**Computed densities of states near the Fermi level of selected crystals that contain silver**

Listed below are the calculated densities of states near the Fermi level of 12 crystals that contain silver. The calculations were done with r2SCAN in GPAW. The crystal structures used here had been relaxed beforehand with PBEsol. The mean atomic mass is given for reference. It depends only on the formula and was not computed.

| crystal | structure | DOS within 0.2 eV of the Fermi level (states/eV per atom) | mean atomic mass (u) |
|---|---|---|---|
| In2Ag3Au | P-6m2 | 0.217 | 125 |
| AgWO3 | cubic perovskite | 0.218 | 68 |
| Al2CuAg | Heusler | 0.354 | 56 |
| LiAg2Sn | Heusler | 0.220 | 85 |
| AlAgTe2 | P3m1 | 0.102 | 98 |
| Al4Ag | P-6m2 | 0.345 | 43 |
| GaAg | Cmmm | 0.241 | 89 |
| AgIrGe2 | Pmn2_1 | 0.308 | 111 |
| GaAgSeS | Pm | 0.332 | 72 |
| In3AgAu2 | P3m1 | 0.398 | 141 |
| Cu3Ag3Sn2 | Pmm2 | 0.259 | 94 |
| Cu3AgPt2 | Pm | 0.339 | 115 |

In this table, the mean atomic mass and the density of states near the Fermi level show no clear relation to each other.